### Crystals that contain germanium: longitudinal speed of sound and elastic constant C33

The table lists the longitudinal speed of sound and elastic constant C33 of 10 crystals that contain germanium, calculated with r2SCAN in the unnamed code.

```
crystal      structure  longitudinal speed of sound (km/s)  C33 (GPa)
NbWSi3Ge          P4mm                                 7.1     445.62
WSiGe             I4mm                                 6.3     468.68
TaWSi2Ge2         P4mm                                 6.2     433.97
SiGe4             R-3m                                 5.7     171.52
Si2Ge3Sn          P3m1                                 5.5     161.49
CaCoNiGe2        I-4m2                                 5.3     151.14
Sc2FeGe2Sn4     I4/mmm                                 4.3     161.78
GeO2            P3_221                                 4.3     111.35
LaIrGe          I4_1md                                 3.9     198.93
GePb4Te5          R-3m                                 3.3      68.44
```

The elastic constant C33 generally follows the longitudinal speed of sound. A higher longitudinal speed of sound usually comes with a higher elastic constant C33, though not in every case. One counterexample is Si2Ge3Sn, whose longitudinal speed of sound of 5.5 km/s is higher than that of LaIrGe (3.9 km/s), although its elastic constant C33, 161.49 GPa, is lower than the 198.93 GPa of LaIrGe. The highest longitudinal speed of sound in the table belongs to NbWSi3Ge (7.1 km/s), the lowest to GePb4Te5 (3.3 km/s). The 5 crystals that contain silicon have a mean longitudinal speed of sound of 6.2 km/s, compared with 4.2 km/s for the others. These calculations say nothing about whether each crystal can be made, and some of the crystals exist only on paper.